# Crystals that contain iron: volume per atom and orbital moment of the most magnetic element

Each row is one of 6 crystals that contain iron, and the columns give its volume per atom and orbital moment of the most magnetic element as calculated with PBEsol using VASP.

```
crystal	structure	volume per atom (Å³)	orbital moment of the most magnetic element (μB)
FeCu3Se4	P-43m	20.072	0.07
YFe2Ge2	I4/mmm	15.484	0.02
FeNiSb	P-62m	14.531	0.09
FeGe	P6/mmm	13.786	0.04
Fe6SiSn2	P-62m	13.429	0.06
Fe3Co4Ni	P-6m2	10.639	0.05
```

The volume per atom ranges from 10.639 Å³ for Fe3Co4Ni up to 20.072 Å³ for FeCu3Se4. The orbital moment of the most magnetic element does not follow the volume per atom in any clear way here.